### Calculated band gap and effective hole mass of crystals that contain selenium

For 9 crystals that contain selenium, the band gap and effective hole mass were calculated with PBE+D3(BJ) using VASP 6.6.1, and the results are collected below.

| crystal | structure | band gap (eV) | hole mass (mₑ) |
|---|---|---|---|
| AlAuSe2 | Pmn2_1 | 0.3 | 0.3 |
| ZrHf2SeS5 | P3m1 | 0.4 | 0.3 |
| Al5GaTl6Se9S3 | P31m | 0.5 | 0.6 |
| AlAsSe2S2 | P-4 | 1.2 | 0.7 |
| CdSe5 | Pmn2_1 | 0.4 | 0.8 |
| W2Mo2Se5S3 | Cm | 0.8 | 0.8 |
| W2Mo2Se5S3 | Pm | 0.7 | 0.9 |
| WMoSe4 | P-3m1 | 0.8 | 0.9 |
| SeCl4 | P2_12_12_1 | 2.3 | 3.0 |

SeCl4 has the largest band gap (2.3 eV) and AlAuSe2 the smallest band gap (0.3 eV). The band gap is usually larger where the effective hole mass is larger. Exceptions exist. One is W2Mo2Se5S3 (Pm), whose effective hole mass of 0.9 mₑ is larger than the 0.7 mₑ of AlAsSe2S2, while its band gap of 0.7 eV is smaller than the 1.2 eV of AlAsSe2S2.